Calculated Young's modulus, volume per atom and longitudinal speed of sound for 8 crystals that contain bromine follow. Method: r2SCAN, program: unnamed code.

| crystal | Young's modulus (GPa) | volume per atom (Å³) | longitudinal speed of sound (km/s) |
|---|---|---|---|
| Cu4BrCl3 (P-43m) | 28.5 | 20.026 | 3.868 |
| Th2BrN2Cl (P2_1/m) | 99.9 | 20.570 | 3.823 |
| Cu2BrCl (P-4m2) | 29.8 | 20.860 | 3.730 |
| Cu4Br3Cl (P-43m) | 30.9 | 21.729 | 3.610 |
| CuBr (zinc blende) | 31.7 | 22.617 | 3.506 |
| Cs2InBiBr6 (Fm-3m) | 18.7 | 41.159 | 2.444 |
| Cs2SeBr6 (Fm-3m) | 17.0 | 35.791 | 2.207 |
| Au2BrCl (I4_1md) | 6.3 | 27.562 | 1.575 |

The largest volume per atom in the table belongs to Cs2InBiBr6 (41.159 Å³), the smallest to Cu4BrCl3 (20.026 Å³). As a rule, the volume per atom is smaller in crystals whose longitudinal speed of sound is higher.

Cs2InBiBr6 and Au2BrCl break the pattern. Longitudinal speed of sound: 2.444 km/s for Cs2InBiBr6, 1.575 km/s for Au2BrCl. Volume per atom: 41.159 Å³ for Cs2InBiBr6, 27.562 Å³ for Au2BrCl, so the volume per atom of Cs2InBiBr6 is larger. Averaged over the 5 crystals that contain chlorine, volume per atom is 22.149 Å³. Over the remaining crystals it is 33.189 Å³.